# Computed density, band gap, maximum atomic spin moment and volume per atom for a set of crystals of three elements

For 6 crystals of three elements, the density, band gap, maximum atomic spin moment and volume per atom listed here were calculated with mBEEF, using VASP 6.6.1.

| crystal | structure | density (g/cm³) | band gap (eV) | max. spin moment of an atom (μB) | volume per atom (Å³) |
|---|---|---|---|---|---|
| CuSiO3 | R3c | 5.5 | 0.00 | 0.65 | 8.4 |
| HfVO4 | P-42_1m | 7.3 | 0.40 | 1.09 | 11.1 |
| TiCo2Ge | Heusler | 8.2 | 0.00 | 1.16 | 12.1 |
| GdGaO3 | cubic perovskite | 8.2 | 2.29 | 6.82 | 11.1 |
| MnCo2Ge | Heusler | 9.0 | 0.00 | 3.26 | 11.3 |
| Cr2Pd3Pt5 | Pm | 16.1 | 0.00 | 3.28 | 14.5 |

Of the crystals listed, Cr2Pd3Pt5 has the largest volume per atom, 14.5 Å³, and CuSiO3 the smallest, 8.4 Å³. Broadly, the density and the volume per atom move in the same direction: the higher the one, the larger the other, with some exceptions. An exception appears with MnCo2Ge and TiCo2Ge. Although MnCo2Ge has the higher density (9.0 g/cm³ against 8.2 g/cm³), its volume per atom of 11.3 Å³ is smaller than the 12.1 Å³ of TiCo2Ge. The density of a crystal is the mean atomic mass over the volume per atom, and for masses in u and volumes in Å³ a factor of 1.6605 converts the result to g/cm³. For the 3 crystals that contain oxygen, the volume per atom averages 10.2 Å³, whereas the other crystals average 12.6 Å³.